# Crystals of three elements: density and mean nearest-neighbour distance

Calculated with PET-OMAD-S in UPET, the density and mean nearest-neighbour distance of 6 crystals of three elements are set out below.

| crystal | structure | density (g/cm³) | mean nearest-neighbour distance (Å) |
|---|---|---|---|
| In7Au4Pd | P-43m | 10.50 | 2.79 |
| Sr2SnS4 | Ama2 | 3.83 | 2.54 |
| ZnSnN2 | P-6m2 | 6.88 | 2.10 |
| Ti4CN | I-4m2 | 4.73 | 2.05 |
| Al3InN4 | Cm | 4.49 | 1.92 |
| Mg2PN3 | Cmc2_1 | 3.10 | 1.79 |

- At 2.79 Å, the mean nearest-neighbour distance of In7Au4Pd is the largest in the table. The mean nearest-neighbour distance of Mg2PN3, at 1.79 Å, is the smallest.
- On the whole, a higher density goes with a larger mean nearest-neighbour distance.
- Ti4CN is an exception: its density is higher than that of Sr2SnS4 (4.73 g/cm³ against 3.83 g/cm³), yet its mean nearest-neighbour distance is smaller (2.05 Å against 2.54 Å).